In VASP, with PBE, the Young's modulus, Debye temperature and elastic constant C12 were calculated for 9 crystals that contain lead, and the table reports the results.

```json
[
  {"crystal": "CdPb2Se3 (P-3m1)", "Young's modulus (GPa)": 53, "elastic Debye temperature (K)": 178.91, "C12 (GPa)": 39.44},
  {"crystal": "Pb2TeSe (R-3m)", "Young's modulus (GPa)": 63, "elastic Debye temperature (K)": 185.30, "C12 (GPa)": 21.17},
  {"crystal": "Pb2TeS (R-3m)", "Young's modulus (GPa)": 65, "elastic Debye temperature (K)": 193.42, "C12 (GPa)": 24.57},
  {"crystal": "MoPb2 (P6_222)", "Young's modulus (GPa)": 99, "elastic Debye temperature (K)": 205.09, "C12 (GPa)": 57.11},
  {"crystal": "MgPb2Se2S (P-3m1)", "Young's modulus (GPa)": 71, "elastic Debye temperature (K)": 227.40, "C12 (GPa)": 34.84},
  {"crystal": "Sr6SnPbO2 (Fm-3m)", "Young's modulus (GPa)": 82, "elastic Debye temperature (K)": 278.34, "C12 (GPa)": 22.46},
  {"crystal": "Si6SnPb (R3m)", "Young's modulus (GPa)": 101, "elastic Debye temperature (K)": 354.39, "C12 (GPa)": 40.09},
  {"crystal": "BaPbO3 (cubic perovskite)", "Young's modulus (GPa)": 149, "elastic Debye temperature (K)": 357.16, "C12 (GPa)": 47.50},
  {"crystal": "Ca3PbF8 (Pm-3m)", "Young's modulus (GPa)": 84, "elastic Debye temperature (K)": 363.01, "C12 (GPa)": 44.24}
]
```

At 363.01 K, the Debye temperature of Ca3PbF8 is the highest in the set. That of CdPb2Se3, 178.91 K, is the lowest. The Debye temperature and the Young's modulus tend to rise together: crystals with a higher Debye temperature mostly show a higher Young's modulus. An exception is Sr6SnPbO2 against MoPb2: Sr6SnPbO2 has the higher Debye temperature of the two (278.34 K against 205.09 K), yet its Young's modulus of 82 GPa is lower than that of MoPb2 (99 GPa). Although the Debye temperature of Si6SnPb (354.39 K) is close to that of BaPbO3 (357.16 K), the Young's moduli are clearly apart, 101 GPa and 149 GPa.